# Calculated ionisation energy and minimum direct gap of films with (100) faces

Using HSE06 in the unnamed code, I worked out the ionisation energy and minimum direct gap for 10 films with (100) faces, and these calculated values make up the table below. All structures had first been relaxed with PBEsol, and these relaxed structures were then used for the calculations.

\begin{tabular}{lrrrr}
\hline
crystal & crystal structure & film & ionisation energy (eV) & minimum direct gap (eV) \\
\hline
Sr2ZrHfO6(100) & I4/m & 11.5 Å & 7.0 & 5.3 \\
PbClF(100) & P4/nmm & 4.1 Å & 7.7 & 4.9 \\
Cs3Rb3IBr2Cl3(100) & Cmm2 & 8.7 Å & 5.7 & 4.7 \\
Na3LiAgBr2Cl3(100) & Imm2 & 7.9 Å & 6.5 & 4.1 \\
SrTiO3(100) & I4/mcm & 11.0 Å & 7.3 & 4.1 \\
BaSrCu2O3(100) & – & 13 Å, Sr at the surface & 4.9 & 3.3 \\
YSc2InN4(100) & I-4m2 & 11.6 Å & 4.2 & 2.0 \\
AlIn2Sb2As(100) & Imm2 & 4.4 Å & 5.4 & 1.9 \\
AlGaInSb3(100) & Imm2 & 6.7 Å & 5.0 & 1.0 \\
ZnBeGeSnP4(100) & I-4 & 13.5 Å & 5.2 & 0.7 \\
\hline
\end{tabular}

Looking at the ionisation energy, the two ends of the range are PbClF(100) at 7.7 eV and YSc2InN4(100) at 4.2 eV. Crystals whose ionisation energy is higher mostly turn out to have a larger minimum direct gap as well. ZnBeGeSnP4(100) goes against this. Its ionisation energy is higher than that of YSc2InN4(100) (5.2 eV against 4.2 eV), yet its minimum direct gap is smaller (0.7 eV against 2.0 eV).